# Computed values of bulk modulus, c-axis lattice thermal conductivity at 300 K and c-axis thermal expansion coefficient at 300 K for crystals of space group R-3m

Values of bulk modulus, c-axis lattice thermal conductivity at 300 K and c-axis thermal expansion coefficient at 300 K are given for 6 crystals of space group R-3m. All were obtained from PBEsol calculations performed with VASP 6.6.1.

| crystal | bulk modulus (GPa) | c-axis lattice thermal conductivity at 300 K (W/(m K)) | c-axis thermal expansion coefficient at 300 K (×10⁻⁶/K) |
|---|---|---|---|
| InAgO2 | 123.68 | 23.9 | 3.7 |
| CaHgO2 | 74.97 | 20.0 | 2.7 |
| Sc2GaInN4 | 206.25 | 4.4 | 10.3 |
| RbBiS2 | 41.73 | 1.5 | 18.1 |
| Ca2AsI | 33.87 | 1.3 | 25.5 |
| K4ZnAs2 | 16.55 | 0.9 | 11.9 |

The bulk modulus ranges from 16.55 GPa for K4ZnAs2 to 206.25 GPa for Sc2GaInN4. Crystals with a higher c-axis lattice thermal conductivity at 300 K generally have a higher bulk modulus as well. Contrary to this tendency, the bulk modulus of InAgO2 (123.68 GPa) is lower than that of Sc2GaInN4 (206.25 GPa), even though the c-axis lattice thermal conductivity at 300 K of InAgO2 (23.9 W/(m K)) is higher than that of Sc2GaInN4 (4.4 W/(m K)).